Germanium-doped crystals, change in volume per atom, distance to the site's neighbours and substitution energy

This table holds calculated change in volume per atom, distance to the site's neighbours and substitution energy for 10 germanium-doped crystals. The method was PET-OMat-S, and the program was UPET.

```
crystal   crystal structure                                                                defect  change in volume (%)  mean distance to neighbours (Å)  substitution energy (eV)
BeSe            zinc blende                                            Ge-doped, cell of 54 atoms                  0.41                             2.30                     4.543
MgSe              rock salt                                            Ge-doped, cell of 54 atoms                  0.68                             2.78                     4.185
MgAlGaO4                R3m                                            Ge-doped, cell of 28 atoms                  2.28                             2.18                     4.152
AlP                wurtzite                                            Ge-doped, cell of 36 atoms                  1.13                             2.42                     2.131
AlCo                 P4/mmm   Ge-doped, −0.5% biaxial strain in the (001) plane, cell of 32 atoms                  0.24                             2.45                     0.946
AlInBiAs                R3m                                            Ge-doped, cell of 28 atoms                 −0.02                             2.61                     0.922
In2O3                  R-3c                                            Ge-doped, cell of 30 atoms                 −1.60                             2.01                     0.842
Al3Cu2                P-3m1  Ge-doped, +1.6% biaxial strain in the (0001) plane, cell of 45 atoms                  0.30                             2.80                     0.749
Ga3Te4                Fd-3m                                            Ge-doped, cell of 28 atoms                  0.35                             2.95                     0.320
Ti2Ga              P6_3/mmc                                            Ge-doped, cell of 36 atoms                 −0.21                             2.80                    −0.505
```

Substitution energy and change in volume per atom tend to rise together in this table. The tendency fails for Ge-doped AlInBiAs and Ge-doped Ga3Te4: substitution energy 0.922 eV against 0.320 eV, change in volume per atom −0.02 % against 0.35 %. The crystal with the higher substitution energy, Ge-doped AlInBiAs, has the smaller change in volume per atom. Ge-doped BeSe and Ge-doped MgAlGaO4 are also an exception: Ge-doped BeSe has the higher substitution energy (4.543 eV against 4.152 eV), yet its change in volume per atom is smaller (0.41 % against 2.28 %). Change in volume per atom ranges from −1.60 % for Ge-doped In2O3 to 2.28 % for Ge-doped MgAlGaO4. For Ge-doped MgSe and Ge-doped MgAlGaO4 the substitution energies are nearly equal, 4.185 eV and 4.152 eV, while the changes in volume per atom differ clearly, 0.68 % and 2.28 %. The 5 crystals that contain aluminium have a mean change in volume per atom of 0.79 %, the others one of −0.07 %.

The defects are neutral, and their energies are for atoms exchanged with the pure elements.